We calculated the density, formation energy and mean nearest-neighbour distance for 10 crystals that contain nickel with SevenNet-l3i5 in SevenNet, and the results are listed below. The mean atomic mass is worked out from the formula, not from the calculations.

| crystal | density (g/cm³) | formation energy (eV/atom) | mean nearest-neighbour distance (Å) | mean atomic mass (u) |
|---|---|---|---|---|
| CoNiW2Si2 (R-3m) | 10.238 | 0.05 | 2.3901 | 90.2 |
| Co4Ni2Rh (R3m) | 9.405 | 0.03 | 2.4712 | 65.1 |
| FeCo2Ni (P4/mmm) | 9.338 | 0.01 | 2.4034 | 58.1 |
| MnFeCo3Ni3 (P4mm) | 8.803 | -0.01 | 2.4558 | 58.0 |
| Ni3Ru5Ge4 (Pmm2) | 10.000 | -0.17 | 2.4395 | 81.0 |
| Ni2SiGe (Pmm2) | 7.268 | -0.31 | 2.3319 | 54.5 |
| Al3NiAg (P3m1) | 5.202 | -0.32 | 2.5015 | 49.5 |
| Ni3Pb2S2 (R-3m) | 8.510 | -0.34 | 2.3664 | 93.5 |
| Co2NiPtP2 (P-62m) | 9.933 | -0.38 | 2.2644 | 72.3 |
| Ti7NiSi8 (Cm) | 4.369 | -0.68 | 2.4526 | 38.7 |

Crystals with a higher mean atomic mass mostly have a higher density as well. Here is one case that does not fit: the mean atomic mass is 93.5 u for Ni3Pb2S2 and 65.1 u for Co4Ni2Rh, while the density is 8.510 g/cm³ for Ni3Pb2S2 and 9.405 g/cm³ for Co4Ni2Rh, so Ni3Pb2S2 has the lower density of the two.

Although its atoms are heavier, Ni3Pb2S2 is less dense than Co4Ni2Rh. The reason is the volume per atom: 18.2 Å³ for Ni3Pb2S2 against 11.5 Å³ for Co4Ni2Rh. Since density is mean atomic mass over volume per atom, that is all there is to it. If you take only the 5 crystals that contain cobalt, their density averages 9.543 g/cm³, compared with 7.070 g/cm³ for the rest.